This table contains 16 crystals that contain magnesium with their mean nearest-neighbour distance and minimum direct gap, calculated with BLYP in SIESTA.

```
crystal             mean nearest-neighbour distance (Å)  minimum direct gap (eV)
MgZrAlIr (F-43m)                                  2.831                      1.3
Mg2Cd3Se5 (I-4m2)                                 2.665                      1.2
MgCdS2 (P3m1)                                     2.539                      1.8
Ba3MgNb2O9 (P-3m1)                                2.207                      2.8
MgF2 (fluorite)                                   2.185                      6.7
Mg2CdO3 (Immm)                                    2.164                      2.2
Mg2ZnO3 (P-3m1)                                   2.153                      3.0
Mg2ZnO3 (Immm)                                    2.148                      3.2
MgZnIn4O8 (F-43m)                                 2.134                      1.3
MgTiN2 (P3m1)                                     2.057                      1.7
MgZn2O3 (P6_3mc)                                  2.019                      1.5
MgZn5O6 (Cm)                                      2.019                      1.3
MgTi2O5 (Cmc2_1)                                  1.944                      2.8
MgTi2O5 (Cmcm)                                    1.914                      2.8
MgTi2O5 (Pmmn)                                    1.883                      3.1
MgSiN2 (R3m)                                      1.816                      1.3
```

Among the crystals listed, mean nearest-neighbour distance is largest for MgZrAlIr and smallest for MgSiN2, with 2.831 Å and 1.816 Å respectively. There is no evident relation between minimum direct gap and mean nearest-neighbour distance among these crystals.